### Mean nearest-neighbour distance and density for a set of crystals of space group R-3m

Below are mean nearest-neighbour distance and density for 9 crystals of space group R-3m. These are calculated values, obtained with SevenNet-0+D3(BJ) in SevenNet. Mean atomic mass comes from the chemical formula, not from the calculations.

```
crystal    mean atomic mass (u)  mean nearest-neighbour distance (Å)  density (g/cm³)
BaNiF6                       39                               1.9178              4.6
ScAlN2                       25                               2.1169              4.2
ScInN2                       47                               2.2641              6.6
Y2GaIn2N5                    55                               2.3157              7.1
SrCaF4                       34                               2.4009              3.7
Sb2S3                        68                               2.6979              4.8
Sb2Se3                       96                               2.8331              6.1
Sb2Te3                      125                               3.0333              6.6
CsKCl2                       61                               3.2540              2.8
```

CsKCl2 and BaNiF6 mark the two ends of the mean nearest-neighbour distance range. The value is 3.2540 Å for CsKCl2 and 1.9178 Å for BaNiF6. Crystals with a higher mean atomic mass mostly have a larger mean nearest-neighbour distance as well.

Compare ScInN2 with SrCaF4. The mean atomic mass is 47 u for ScInN2 and 34 u for SrCaF4. The mean nearest-neighbour distance is 2.2641 Å for ScInN2 and 2.4009 Å for SrCaF4, so ScInN2 has the smaller mean nearest-neighbour distance despite its higher mean atomic mass. The mean nearest-neighbour distance grows at each step down the group in the series Sb2S3 2.6979 Å, Sb2Se3 2.8331 Å, Sb2Te3 3.0333 Å.